## Results for films that contain phosphorus: minimum direct gap, ionisation energy and surface energy

For 6 films that contain phosphorus, the minimum direct gap, ionisation energy and surface energy were calculated with PBE using PySCF 2.15.1, and the table gives the results.

```
crystal	crystal structure	film	minimum direct gap (eV)	ionisation energy (eV)	surface energy (J/m²)
In3AsP2(100)	I-4m2	6.4 Å	1.02	5.114	0.572
In2AsP(11-20)	P3m1	10.7 Å	0.96	5.169	0.432
Al3AsP2(010)	Imm2	11.8 Å	1.71	5.494	0.919
Al2AsP(11-20)	P3m1	6.0 Å	1.40	5.507	0.781
BP(110)	zinc blende	20.9 Å	1.46	5.529	2.002
AlInP2(11-20)	R3m	6.1 Å	0.64	5.566	0.755
```

Where the minimum direct gap is larger, the surface energy is usually higher too. Compare In3AsP2(100) with AlInP2(11-20): the minimum direct gap is 1.02 eV against 0.64 eV, while the surface energy is 0.572 J/m² against 0.755 J/m², so In3AsP2(100) has the lower surface energy despite the larger minimum direct gap. The surface energy ranges from 0.432 J/m² for In2AsP(11-20) to 2.002 J/m² for BP(110).